## Crystals that contain selenium: density and mean nearest-neighbour distance

I run LDA calculations in SIESTA for 7 crystals that contain selenium, and the table shows the resulting density and mean nearest-neighbour distance. The column with the mean atomic mass needs no calculation beyond the formula.

| crystal | structure | mean atomic mass (u) | density (g/cm³) | mean nearest-neighbour distance (Å) |
|---|---|---|---|---|
| Ga2SeS2 | P-3m1 | 57 | 4.37 | 2.3350 |
| CrCdSe2 | R3m | 81 | 5.34 | 2.5006 |
| GePbSeS | Pm | 98 | 6.66 | 2.7192 |
| ScSbTe2Se | C2/m | 100 | 6.01 | 2.8269 |
| Ge3Te2Se | P-3m1 | 92 | 6.21 | 2.8896 |
| Pb4TeSeS2 | C2/m | 137 | 8.22 | 2.9908 |
| Pb4Te3Se | Pm-3m | 161 | 8.44 | 3.1662 |

Of all the crystals here, Pb4Te3Se comes out with the largest mean nearest-neighbour distance (3.1662 Å), while Ga2SeS2 has the smallest (2.3350 Å). The mean nearest-neighbour distance and the density mostly go together. A larger mean nearest-neighbour distance usually comes with a higher density. Against this tendency, ScSbTe2Se has a larger mean nearest-neighbour distance than GePbSeS (2.8269 Å against 2.7192 Å) and yet a lower density (6.01 g/cm³ against 6.66 g/cm³).